## Crystals that contain scandium: band gap, volume per atom and density

Listed below are 9 crystals that contain scandium with their band gap, volume per atom and density, each worked out in VASP 6.6.1 with PBEsol.

\begin{tabular}{lrrrr}
\hline
crystal & structure & band gap (eV) & volume per atom (Å³) & density (g/cm³) \\
\hline
ScInSnSe4 & I-4m2 & 0.00 & 25.19 & 5.597 \\
La2ScAlS6 & P4/mmm & 0.92 & 21.05 & 4.276 \\
ScCoTe & P4/nmm & 0.00 & 19.67 & 6.514 \\
Rb2NaScF6 & Fm-3m & 7.06 & 15.78 & 3.714 \\
Sc2Al2GaN5 & R-3m & 0.57 & 9.69 & 4.859 \\
KScPb2O6 & Amm2 & 0.00 & 15.26 & 6.468 \\
YScN2 & Imma & 0.00 & 12.78 & 5.257 \\
ScAlCd4O7 & P6\_3/mmc & 0.33 & 13.78 & 5.872 \\
ScGaN2 & P4/nmm & 0.31 & 10.40 & 5.694 \\
\hline
\end{tabular}

A higher density mostly goes with a smaller band gap in this table, although the trend is not strict. ScAlCd4O7 goes against this: its density is higher than that of YScN2 (5.872 g/cm³ against 5.257 g/cm³), yet its band gap is larger (0.33 eV against 0.00 eV).

Band gaps from PBEsol are typically smaller than measured band gaps. These results do not show whether each crystal can be made. Some of them exist only on paper so far.